The table lists the mean nearest-neighbour distance and band gap of 6 crystals of space group Pbca, calculated with PBE in the unnamed plane-wave code. Mean atomic masses are taken from the formulae, not from the calculations.

```
crystal  mean nearest-neighbour distance (Å)  band gap (eV)  mean atomic mass (u)
HfO2                                   2.112           4.00                  70.2
TiO2                                   1.883           2.39                  26.6
CdP                                    2.401           0.55                  71.7
TaO2                                   2.062           0.00                  71.0
CdSb                                   2.855           0.00                 117.1
PdSe2                                  2.494           0.00                  88.1
```

On the whole, the mean nearest-neighbour distance rises with the mean atomic mass. TaO2 and HfO2 run against this: TaO2 has the higher mean atomic mass (71.0 u against 70.2 u), yet its mean nearest-neighbour distance is smaller, 2.062 Å against 2.112 Å. Of all the entries, CdSb has the largest mean nearest-neighbour distance, at 2.855 Å. The smallest mean nearest-neighbour distance, 1.883 Å, is found for TiO2.